The following values of net spin moments per atom for 6 crystals that contain tin are calculated, not measured. The calculations used LDA as implemented in PySCF 2.15.1. Before these calculations, the structures had been relaxed using rev-vdW-DF2. No calculation is needed for the mean atomic mass, which is determined by the formula.

```
crystal     structure  mean atomic mass (u)  net moment per atom (μB)
MnSnCl6            R3                  48.3                     0.625
ReSnSe2S2        P3m1                  87.8                     0.137
HfVSnSe6         P3m1                  91.3                     0.124
VMoSnSe6         P3m1                  82.2                     0.121
MoSn2S6          C2/m                  58.4                     0.042
CdCu2Sn3O6       P4mm                  57.6                     0.022
```

Of the crystals listed, MnSnCl6 has the largest net spin moment per atom (0.625 μB) and CdCu2Sn3O6 the smallest (0.022 μB). The mean atomic mass and the net spin moment per atom do not appear to be related in any consistent way here.